Using BLYP+D3(BJ) in VASP, the density and lattice parameter a were calculated for 6 crystals of space group Pm-3m, and these values make up the table below. The mean atomic mass is included for comparison, and it is obtained from the chemical formula rather than from the calculations.

```
crystal	density (g/cm³)	mean atomic mass (u)	a (Å)
As	6.17	74.92	2.722
Sb	6.93	121.76	3.079
Mn3SnH	8.44	56.91	3.826
Ba	4.00	137.33	3.849
Mn3SnN	8.62	59.51	3.856
LaRh3C	10.06	91.93	4.233
```

In most cases, the crystals with a higher density are also the ones whose lattice parameter a is larger, so the two properties tend to rise together. One exception can be seen when comparing Sb with Ba. Although Sb has the higher density (6.93 g/cm³ against 4.00 g/cm³), its lattice parameter a of 3.079 Å is smaller than that of Ba, which is 3.849 Å.